In GPAW, we ran rSCAN calculations on 6 crystals that contain scandium. The table holds the resulting Fermi velocity, band gap and density.

| crystal | structure | mean Fermi velocity (×10⁵ m/s) | band gap (eV) | density (g/cm³) |
|---|---|---|---|---|
| ScInCu2 | Heusler | 6.377 | 0.0 | 7.39 |
| ScBi | rock salt | 6.329 | 0.0 | 7.75 |
| ScB2 | P6/mmm | 6.299 | 0.0 | 3.69 |
| ScC | rock salt | 5.971 | 0.0 | 3.71 |
| ScAg | CsCl type | 5.167 | 0.0 | 6.37 |
| ScAl | Fd-3m | 3.267 | 0.0 | 3.10 |

Crystals with a higher density tend to have a higher Fermi velocity as well. Not every pair fits. Take ScAg (density 6.37 g/cm³, Fermi velocity 5.167 ×10⁵ m/s) and ScB2 (density 3.69 g/cm³, Fermi velocity 6.299 ×10⁵ m/s): ScAg has the higher density, yet its Fermi velocity is lower. With 7.75 g/cm³, the density of ScBi is the highest in this table. The density of ScAl, 3.10 g/cm³, is the lowest.